The table gives calculated values for 11 films that contain cadmium. It shows the ionisation energy, band gap and electron affinity. We used r2SCAN in VASP 6.6.1 for all of them. Before these calculations, the structures had been relaxed with a different method, PBEsol.

| crystal | crystal structure | film | ionisation energy (eV) | band gap (eV) | electron affinity (eV) |
|---|---|---|---|---|---|
| MgCdSe2(110) | I-42d | 4.2 Å | 6.3 | 2.9 | 3.4 |
| ZnCd4Se2S3(100) | Imm2 | 4.1 Å | 6.1 | 2.6 | 3.6 |
| Zn3CdO4(11-20) | P3m1 | 4.9 Å | 6.1 | 1.7 | 4.4 |
| ZnCd2Te2S(11-20) | P3m1 | 8.6 Å | 5.6 | 1.9 | 3.7 |
| Mg2Cd3O5(110) | – | 9 Å, Mg at the surface | 5.6 | 1.3 | 4.3 |
| CdHgTeS(11-20) | P3m1 | 8.7 Å | 5.6 | 1.6 | 4.0 |
| Cd2PI(11-20) | R3m | 6.5 Å | 5.5 | 1.9 | 3.6 |
| CdPbSe2(100) | Pmn2_1 | 8.1 Å | 5.4 | 1.5 | 3.9 |
| CdHg2Te3(010) | Imm2 | 6.9 Å | 5.3 | 1.3 | 4.0 |
| CdGeAs2(110) | I-42d | 8.4 Å | 5.2 | 0.7 | 4.4 |
| MnCdTe2(11-20) | P3m1 | 9.0 Å | 5.2 | 1.2 | 4.0 |

- In most cases, a larger band gap goes with a higher ionisation energy. There may be exceptions.
- Compare Cd2PI(11-20) with Mg2Cd3O5(110). The band gap is larger for Cd2PI(11-20) (1.9 eV) than for Mg2Cd3O5(110) (1.3 eV). But the ionisation energy of Cd2PI(11-20) (5.5 eV) is lower than that of Mg2Cd3O5(110) (5.6 eV).
- Of the crystals in the table, 3 contain selenium. On average, their ionisation energy is 5.9 eV. For the remaining ones it is 5.5 eV.